Calculated density of states at the Fermi level and density of crystals of three elements

For 13 crystals of three elements, the density of states at the Fermi level and density given below were calculated with PBE+D3(BJ) in the unnamed code.

```
crystal          DOS at the Fermi level (states/eV per atom)  density (g/cm³)
PtSeS (P3m1)                                           0.141             9.20
Au2IBr (Amm2)                                          0.082             8.92
TaSnS4 (P2/m)                                          0.487             5.54
Au2IF (Amm2)                                           0.520            10.54
ZrTiSe4 (P2/m)                                         0.208             5.63
HfTeSe (C2/m)                                          0.137             7.96
Ti2Te3Se (P3m1)                                        0.405             6.21
HfTeSe (P3m1)                                          0.236             8.02
SnSeS (P6_3mc)                                         0.376             5.56
NbFeSe4 (Cm)                                           0.321             6.56
ReSeS (P6_3mc)                                         0.760             9.21
In2BiSb (P4mm)                                         0.302             8.17
Ni2CuI6 (C2/m)                                         0.729             6.25
```

ReSeS has the highest density of states at the Fermi level in the table, at 0.760 states/eV per atom, and Au2IBr the lowest, at 0.082 states/eV per atom. Across the table, the density of states at the Fermi level varies without evident dependence on the density.